### Table of volume per atom and band gap for crystals of space group P4/mmm that contain fluorine

Calculations with PW91 in GPAW 26.7.0 were carried out for 6 crystals of space group P4/mmm that contain fluorine, and the resulting volume per atom and band gap are collected below. The mean atomic mass is not a result of the calculations but follows from the formula.

| crystal | mean atomic mass (u) | volume per atom (Å³) | band gap (eV) |
|---|---|---|---|
| SrPbF4 | 61.8 | 17.218 | 4.28 |
| Na2HF | 16.5 | 13.279 | 3.62 |
| SrZnF4 | 38.2 | 13.587 | 3.93 |
| SrCdF4 | 46.0 | 15.057 | 3.97 |
| BaSrF4 | 50.2 | 18.503 | 6.52 |
| CaF2 | 26.0 | 14.041 | 5.19 |

The volume per atom and the mean atomic mass tend to rise together, with a larger volume per atom usually accompanied by a higher mean atomic mass. One departure from this is found for BaSrF4 compared with SrPbF4. The volume per atom is larger for BaSrF4 (18.503 Å³ against 17.218 Å³), but the mean atomic mass is lower (50.2 u against 61.8 u). Of the crystals listed, BaSrF4 has the largest volume per atom, at 18.503 Å³, and Na2HF the smallest, at 13.279 Å³. Band gaps calculated with PW91 are usually smaller than measured ones.